## Computed extinction coefficient at 193 nm, volume per atom and band gap for crystals of space group R-3m

Using r2SCAN+D3(BJ) in VASP 6.6.1, we computed the extinction coefficient at 193 nm, volume per atom and band gap of 6 crystals of space group R-3m. The table summarizes what came out.

```
crystal   extinction coefficient at 193 nm  volume per atom (Å³)  band gap (eV)
Bi2TeSe2                              1.43                30.830           0.99
TaS2                                  1.95                19.552           0.00
P                                     3.33                15.444           0.00
CdCN2                                 1.25                13.161           2.81
ZnCdC2N4                              1.15                11.802           2.68
ZnCN2                                 1.35                10.502           2.50
```

The table shows an inverse tendency between extinction coefficient at 193 nm and band gap. A higher extinction coefficient at 193 nm mostly comes with a smaller band gap. When CdCN2 and ZnCdC2N4 are compared, the tendency is reversed: CdCN2 has the higher extinction coefficient at 193 nm, 1.25 against 1.15, yet its band gap is larger, 2.81 eV against 2.68 eV. Of the crystals listed, P has the highest extinction coefficient at 193 nm (3.33) and ZnCdC2N4 has the lowest extinction coefficient at 193 nm (1.15). For the 3 crystals that contain carbon, the mean extinction coefficient at 193 nm comes to 1.25. For all others it comes to 2.24.